# Calculated minimum direct gap, electron affinity and surface energy of films that contain silver

Each row of the table is one of 9 films that contain silver, and the columns give its minimum direct gap, electron affinity and surface energy. The numbers were calculated in Quantum ESPRESSO with LDA.

```
crystal        crystal structure    film  minimum direct gap (eV)  electron affinity (eV)  surface energy (J/m²)
SrAgAs(11-20)           P6_3/mmc   4.4 Å                    0.585                     3.5                  0.981
YAgSe2(11-20)               P3m1   8.3 Å                    1.690                     3.7                  0.627
Cu3AgO2(110)                Cmce   8.7 Å                    0.270                     5.5                  1.109
GaAgO2(11-20)               P3m1   4.6 Å                    1.220                     5.3                  0.470
BeGaAgS3(100)                P-1  14.6 Å                    0.920                     5.6                  1.032
Ag2O(111)                  Pn-3m   5.4 Å                    0.759                     4.9                  0.756
AgTcO4(001)               I4_1/a   5.5 Å                    1.180                     6.0                  0.377
LiAgS(100)                  Cmcm   9.0 Å                    2.126                     3.4                  0.458
Ag2Se(100)                  Cmcm   6.8 Å                    1.133                     4.4                  0.505
```

The largest minimum direct gap here is that of LiAgS(100), 2.126 eV, and the smallest is that of Cu3AgO2(110), 0.270 eV. Across the table, a higher surface energy tends to go with a smaller minimum direct gap. YAgSe2(11-20) and AgTcO4(001) go against this tendency. YAgSe2(11-20) has the higher surface energy of the two (0.627 J/m² against 0.377 J/m²), yet its minimum direct gap (1.690 eV) is larger than that of AgTcO4(001) (1.180 eV).